### Computed values of band gap and electron affinity for films that contain oxygen

In the table that follows, 6 films that contain oxygen are listed together with their band gap and electron affinity, as calculated with vdW-DF-C09 in SIESTA 5.4.2. The geometries had been obtained in advance by relaxation with HSE06.

```
crystal,crystal structure,film,band gap (eV),electron affinity (eV)
Ba4P2O(110),Cmce,6.5 Å,1.209,0.523
La2MgHfO6(11-20),R-3,11.4 Å,3.906,1.841
CaWO4(101),I4_1/a,4.7 Å,5.067,1.901
Ca2PtO4(100),Pbam,11.4 Å,0.600,3.367
TiO2(110),Pbcn,10.5 Å,2.658,4.502
ZnGeO3(100),Pnma,5.1 Å,1.544,4.649
```

The largest electron affinity in the table is found for ZnGeO3(100) (4.649 eV), and the smallest electron affinity for Ba4P2O(110) (0.523 eV). For these crystals, knowledge of the electron affinity gives no clear indication of the band gap.